# Table of formation energy, minimum optical phonon frequency, volume per atom and maximum zone-centre phonon frequency without LO shift for a set of crystals of space group P6_3 that contain oxygen

The following table gives calculated values for 9 crystals of space group P6_3 that contain oxygen. The formation energy, minimum optical phonon frequency, volume per atom and maximum zone-centre phonon frequency without LO shift were computed with MACE-MPA-0, and all runs were performed with MACE 0.3.16.

```
crystal	formation energy (eV/atom)	min. optical phonon at Γ (cm⁻¹)	volume per atom (Å³)	max. phonon at Γ, no LO shift (cm⁻¹)
InIO3	-0.55	-389	15.4	399.5
LiAgSO4	-1.49	-105	13.4	1122.7
NaLiSO4	-1.99	-94	13.5	1151.0
SnSiO4	-2.19	-66	19.8	1062.1
SiGeO4	-2.36	-56	17.2	1141.8
RbInSiO4	-2.31	-28	18.0	1015.8
RbScSiO4	-3.05	56	18.2	1009.9
RbGaSiO4	-2.50	60	16.2	1044.2
RbLiSO4	-2.06	64	15.8	1115.4
```

On the whole, volume per atom and formation energy move in opposite directions across the table, although individual crystals depart from this. The comparison of SnSiO4 with RbGaSiO4 runs against this tendency. Although the volume per atom of SnSiO4 is larger, at 19.8 Å³ compared with 16.2 Å³, its formation energy of −2.19 eV/atom is higher than the −2.50 eV/atom of RbGaSiO4. Of the crystals in the table, SnSiO4 has the largest volume per atom, at 19.8 Å³, and LiAgSO4 the smallest, at 13.4 Å³.

Any negative entry in the table of phonon frequencies should be read as an imaginary frequency. Such a value indicates that the structure, as given, is not stable. Calculations of this type do not indicate whether each of these crystals can be synthesised. Some are known only on paper.